The distance to the site's neighbours and maximum gap near the Fermi level given here for 9 nitrogen-doped crystals were obtained by calculation, using GFN1-xTB as implemented in tblite 0.8.0.

```
crystal,crystal structure,defect,mean distance to neighbours (Å),max. gap near the Fermi level (eV)
PtSeS,–,"N-doped, sheet, cell of 36 atoms",2.119,0.97
W2SeS3,P3m1,"N-doped, cell of 24 atoms",2.015,0.63
WMoSe2S2,P3m1,"N-doped, cell of 24 atoms",1.995,0.25
SiC,P6_3mc,"N-doped, −1.6% biaxial strain in the (0001) plane, cell of 32 atoms",1.906,1.97
SiC5,P3m1,"N-doped, +0.75% biaxial strain in the (0001) plane, cell of 54 atoms",1.824,1.12
Si4SnC5,P3m1,"N-doped, cell of 30 atoms",1.951,1.54
C,diamond,"N-doped, +0.5% biaxial strain in the (111) plane, cell of 32 atoms",1.617,4.60
Si7SnC8,Cm,"N-doped, cell of 32 atoms",1.963,1.91
WSeS,P-3m1,"N-doped, +1.5% biaxial strain in the (0001) plane, cell of 24 atoms",2.014,0.28
```

The maximum gap near the Fermi level ranges from 0.25 eV for N-doped WMoSe2S2 to 4.60 eV for N-doped C. The distance to the site's neighbours and the maximum gap near the Fermi level tend to run in opposite directions here: a larger distance to the site's neighbours usually comes with a smaller maximum gap near the Fermi level. N-doped PtSeS and N-doped WMoSe2S2 go against this tendency. The distance to the site's neighbours of N-doped PtSeS (2.119 Å) is larger than that of N-doped WMoSe2S2 (1.995 Å), yet its maximum gap near the Fermi level (0.97 eV) is larger than the maximum gap near the Fermi level of N-doped WMoSe2S2 (0.25 eV). The mean maximum gap near the Fermi level is 0.53 eV for the 4 crystals that contain sulfur and 2.23 eV for all the others.